For 15 films with (110) faces that contain silver, we calculated the surface energy and mean nearest-neighbour distance with EAM in LAMMPS, and the results are collected below.

\begin{tabular}{lrrrr}
\hline
crystal & crystal structure & film & surface energy (J/m²) & mean nearest-neighbour distance (Å) \\
\hline
Cu2AgPt(110) & Pmm2 & 8.8 Å & 1.590 & 2.5601 \\
Co2CuAg(110) & P4mm & 5.7 Å & 1.476 & 2.4911 \\
CoCu2Ag(110) & P4/mmm & 3.8 Å & 1.469 & 2.5133 \\
Co2Ag(110) & I4/mmm & 7.5 Å & 1.457 & 2.5004 \\
TaCo2Ag(110) & Heusler & 4.3 Å & 1.424 & 2.5588 \\
NiCu2Ag(110) & P4mm & 7.6 Å & 1.311 & 2.5224 \\
CoAg(110) & P4/nmm & 5.8 Å & 1.283 & 2.5166 \\
Ti2Ag(110) & I4/mmm & 10.4 Å & 1.269 & 2.8806 \\
CuAg(110) & P4/nmm & 4.0 Å & 1.230 & 2.5419 \\
ZrAg5(110) & P4/mmm & 8.3 Å & 1.147 & 2.8497 \\
Al2CuAg(110) & P4mm & 5.9 Å & 1.127 & 2.6862 \\
Al3Ag(110) & P2/c & 14.3 Å & 1.120 & 2.8069 \\
Ag(110) & fcc & 4.4 Å & 1.032 & 2.7919 \\
AlCoAgPt(110) & F-43m & 8.6 Å & 0.997 & 2.5755 \\
AgPb(110) & CsCl type & 7.8 Å & 0.566 & 3.0487 \\
\hline
\end{tabular}

Broadly speaking, crystals whose mean nearest-neighbour distance is larger mostly have a lower surface energy. This does not hold for Ti2Ag(110) and AlCoAgPt(110). The mean nearest-neighbour distance of Ti2Ag(110) is larger (2.8806 Å against 2.5755 Å), but its surface energy of 1.269 J/m² is higher than the 0.997 J/m² of AlCoAgPt(110). Cu2AgPt(110) and CoAg(110) go against the tendency as well. With 2.5601 Å, Cu2AgPt(110) has the larger mean nearest-neighbour distance (the figure for CoAg(110) is 2.5166 Å), but at 1.590 J/m² its surface energy is higher than that of CoAg(110), 1.283 J/m².